**Calculated values of band gap and volume per atom for crystals that contain gallium**

The table below lists the band gap and volume per atom of 15 crystals that contain gallium, as they were calculated with r2SCAN in the unnamed code.

```
crystal	structure	band gap (eV)	volume per atom (Å³)
Ga3InO6	R32	2.90	10.372
YSc2Ga2N5	Imm2	1.26	11.411
Al2GaInN4	P-4m2	2.19	11.811
AlGa2BiO6	Cm	2.49	11.921
Ga3In2N5	C2	1.01	12.909
GaMo2C	R3m	0.00	13.141
Al2GaB2As5	Imm2	0.67	18.928
Ga2Cu2SeS3	C2	1.07	19.347
AlGaCu2Se2S2	C2	1.34	20.024
AlGa5As2P4	P3m1	0.72	21.381
AlGaSbP	Pm	0.68	24.496
GaIn4AsP4	R3m	0.50	25.180
AlGaBiAs	R3m	0.00	27.398
GaAlSb2	P-4m2	0.74	29.173
AlGa3In2Sb6	P31m	0.00	30.997
```

The largest volume per atom in the table was that of AlGa3In2Sb6, 30.997 Å³, and the smallest was that of Ga3InO6, 10.372 Å³. Crystals with a larger volume per atom tended to have a smaller band gap. One exception was GaAlSb2: its volume per atom was larger than that of GaMo2C (29.173 Å³ against 13.141 Å³), yet its band gap, 0.74 eV, was larger than the 0.00 eV of GaMo2C. The mean volume per atom was 28.222 Å³ for the 3 crystals that contain antimony and 16.985 Å³ for the others.